# Elastic constant C12, longitudinal speed of sound, Poisson's ratio and Young's modulus of crystals of space group P-43m

Below you will find 8 crystals of space group P-43m with their elastic constant C12, longitudinal speed of sound, Poisson's ratio and Young's modulus, all of them computed with PET-OMAD-S in UPET.

| crystal | C12 (GPa) | longitudinal speed of sound (km/s) | Poisson's ratio | Young's modulus (GPa) |
|---|---|---|---|---|
| In7Au4Sb | 61.11 | 2.950 | 0.41 | 37 |
| SiSn7 | 35.20 | 3.504 | 0.32 | 46 |
| Cu3AsSe4 | 62.15 | 4.057 | 0.38 | 51 |
| NbCu3S4 | 16.26 | 4.248 | 0.25 | 64 |
| Ge7Sn | 42.83 | 4.400 | 0.26 | 85 |
| HfW3C4 | 218.09 | 4.892 | 0.43 | 97 |
| In4PN3 | 90.21 | 5.043 | 0.34 | 103 |
| Si3C5 | 117.78 | 12.818 | 0.13 | 519 |

Si3C5 has the highest longitudinal speed of sound in the table, 12.818 km/s, and In7Au4Sb the lowest, 2.950 km/s. Ranking the table by longitudinal speed of sound gives exactly the ranking by Young's modulus, with no crystal out of place.